Calculated formation energy, density and mean nearest-neighbour distance of crystals that contain manganese

The table below gives the formation energy, density and mean nearest-neighbour distance of 9 crystals that contain manganese, all calculated with MACE-MPA-0 in MACE.

| crystal | structure | formation energy (eV/atom) | density (g/cm³) | mean nearest-neighbour distance (Å) |
|---|---|---|---|---|
| MnFe3Ni5Pt3 | Pmmm | -0.18 | 11.93 | 2.54 |
| MnS2 | Pnnm | -0.54 | 4.79 | 2.24 |
| MnNi | R-3m | 0.05 | 8.26 | 2.52 |
| NbMnSi | P-62m | -0.59 | 6.91 | 2.48 |
| MnNi9Pt2 | P4/mmm | -0.07 | 11.26 | 2.55 |
| VMn2Al | P4_2/mmc | -0.32 | 6.31 | 2.51 |
| Mn6SiGeC2 | P4/mmm | -0.17 | 6.81 | 2.06 |
| Mn2Ni3Ag3 | P-4m2 | 0.17 | 8.80 | 2.67 |
| MnCo2Sn | Heusler | -0.13 | 9.01 | 2.59 |

The mean nearest-neighbour distance ranges from 2.06 Å for Mn6SiGeC2 up to 2.67 Å for Mn2Ni3Ag3. The table suggests that the density tends to be higher in crystals whose mean nearest-neighbour distance is larger, at least as a rule. Take Mn2Ni3Ag3 and MnFe3Ni5Pt3, which do not fit: the mean nearest-neighbour distance of Mn2Ni3Ag3 is larger (2.67 Å, against 2.54 Å for MnFe3Ni5Pt3), whilst its density is lower (8.80 g/cm³, against 11.93 g/cm³). Compare MnFe3Ni5Pt3 and MnNi: nearly equal in mean nearest-neighbour distance (2.54 Å, 2.52 Å), yet clearly apart in density (11.93 g/cm³, 8.26 g/cm³).